**Tabulated work function and surface energy of films with (001) faces**

Listed below are 10 films with (001) faces together with their work function and surface energy, as calculated with PBE using GPAW 26.7.0.

| crystal | crystal structure | film | work function (eV) | surface energy (J/m²) |
|---|---|---|---|---|
| Na(001) | Pm-3n | 10.8 Å | 2.582 | 0.2 |
| Sn(001) | I4_1/amd | 6.5 Å | 4.115 | 0.3 |
| CoAs(001) | Pnma | 5.9 Å | 4.867 | 1.1 |
| NiH(001) | rock salt | 11.2 Å | 4.808 | 1.2 |
| VC(001) | rock salt | 4.2 Å | 3.905 | 1.4 |
| Zn2Cu3(001) | Immm | 20.0 Å | 4.399 | 1.4 |
| TiSi2O6(001) | C2/c | 10.1 Å | 6.920 | 1.7 |
| ZrSi(001) | Cmcm | 9.4 Å | 3.573 | 1.8 |
| TiPtSi(001) | Pnma | 7.4 Å | 4.228 | 2.2 |
| Hf2Cd(001) | I4/mmm | 6.9 Å | 4.095 | 2.6 |

With 2.6 J/m², the surface energy of Hf2Cd(001) is the highest in the table. That of Na(001), 0.2 J/m², is the lowest. Here the surface energy varies without clear regard to the work function. With a work function of 4.115 eV for Sn(001) and 4.095 eV for Hf2Cd(001), the two crystals are almost equal in this respect. Their surface energy, however, is 0.3 J/m² and 2.6 J/m².